For this table we calculated the lattice parameter a, density of states near the Fermi level and density of 8 crystals with the rutile structure, using PBEsol as implemented in GPAW. The mean atomic mass is not a calculated result. It follows directly from the formula.

<table>
<tr><th>crystal</th><th>a (Å)</th><th>DOS within 0.2 eV of the Fermi level (states/eV per atom)</th><th>density (g/cm³)</th><th>mean atomic mass (u)</th></tr>
<tr><td>SbO2</td><td>4.9218</td><td>0.313</td><td>6.31</td><td>51.3</td></tr>
<tr><td>RhS2</td><td>5.3080</td><td>1.199</td><td>5.35</td><td>55.7</td></tr>
<tr><td>RhSe2</td><td>5.5960</td><td>1.157</td><td>7.12</td><td>87.0</td></tr>
<tr><td>ReO2</td><td>4.8805</td><td>0.619</td><td>11.39</td><td>72.7</td></tr>
<tr><td>OsO2</td><td>4.4437</td><td>0.463</td><td>11.78</td><td>74.1</td></tr>
<tr><td>TiH2</td><td>3.8262</td><td>0.301</td><td>3.59</td><td>16.6</td></tr>
<tr><td>RhO2</td><td>4.4827</td><td>0.604</td><td>7.20</td><td>45.0</td></tr>
<tr><td>PtO2</td><td>4.5107</td><td>0.490</td><td>11.60</td><td>75.7</td></tr>
</table>

Of all entries, TiH2 has the smallest lattice parameter a and RhSe2 the largest, at 3.8262 Å and 5.5960 Å respectively. Looking at density of states near the Fermi level and lattice parameter a side by side, most crystals with a higher density of states near the Fermi level also show a larger lattice parameter a.

The trend does not hold for RhO2 and SbO2. RhO2 has a higher density of states near the Fermi level than SbO2 (0.604 states/eV per atom and 0.313 states/eV per atom). Its lattice parameter a of 4.4827 Å is still smaller than the 4.9218 Å of SbO2. Averaged over the 3 crystals that contain rhodium, the lattice parameter a is 5.1289 Å. For the remaining crystals it is 4.5166 Å.